Calculated minimum direct gap and ionisation energy of sheets that contain selenium

The table gives calculated values for 7 sheets that contain selenium. It shows the minimum direct gap and ionisation energy. We used revTPSS in VASP 6.6.1 for all of them. Before these calculations, the structures had been relaxed with a different method, PBE+D3(BJ).

| crystal | form | minimum direct gap (eV) | ionisation energy (eV) |
|---|---|---|---|
| WMoSe4 | 2 layers | 1.3 | 5.076 |
| MoSe2 | 2 layers | 1.5 | 5.121 |
| HfSe2 | single layer | 1.5 | 5.581 |
| Zr2Se3S | single layer | 0.5 | 5.760 |
| GeSn2Se6 | 3 layers | 0.3 | 5.861 |
| InSe | single layer | 1.9 | 6.098 |
| SnSeS | 2 layers | 1.3 | 6.311 |

There is no clear trend between minimum direct gap and ionisation energy in this set of crystals.